Each row gives volume per atom and band gap for one of 13 crystals that contain potassium. The values come from PBE calculations in CP2K.

```json
[
  {"crystal": "KLuF4", "structure": "R-3m", "volume per atom (Å³)": 16.125, "band gap (eV)": 6.535},
  {"crystal": "RbKCa2F6", "structure": "Fm-3m", "volume per atom (Å³)": 18.418, "band gap (eV)": 6.294},
  {"crystal": "KF", "structure": "rock salt", "volume per atom (Å³)": 20.087, "band gap (eV)": 5.918},
  {"crystal": "RbKH2", "structure": "P4/mmm", "volume per atom (Å³)": 24.071, "band gap (eV)": 2.589},
  {"crystal": "KHf2BiO6", "structure": "P4/mmm", "volume per atom (Å³)": 13.862, "band gap (eV)": 2.027},
  {"crystal": "K6CrRhF12", "structure": "R-3m", "volume per atom (Å³)": 17.872, "band gap (eV)": 2.011},
  {"crystal": "KNbO3", "structure": "P4mm", "volume per atom (Å³)": 13.518, "band gap (eV)": 1.469},
  {"crystal": "K2VAgS4", "structure": "Fddd", "volume per atom (Å³)": 27.411, "band gap (eV)": 1.317},
  {"crystal": "K4NiPdAs4", "structure": "C2/m", "volume per atom (Å³)": 28.304, "band gap (eV)": 0.244},
  {"crystal": "K2WBr6", "structure": "Fm-3m", "volume per atom (Å³)": 32.611, "band gap (eV)": 0.000},
  {"crystal": "KNaPbPN", "structure": "Pmm2", "volume per atom (Å³)": 27.372, "band gap (eV)": 0.000},
  {"crystal": "KIn2SbC", "structure": "P4mm", "volume per atom (Å³)": 29.384, "band gap (eV)": 0.000},
  {"crystal": "KYPt2As2", "structure": "Pmm2", "volume per atom (Å³)": 22.516, "band gap (eV)": 0.000}
]
```

Of all crystals listed, K2WBr6 has the largest volume per atom (32.611 Å³) and KNbO3 the smallest (13.518 Å³). A larger band gap tends to go with a smaller volume per atom. This is a tendency, not a strict rule. RbKCa2F6 and KNbO3 go against this tendency. RbKCa2F6 has the larger band gap of the two (6.294 eV against 1.469 eV). Yet its volume per atom is larger: 18.418 Å³ against 13.518 Å³.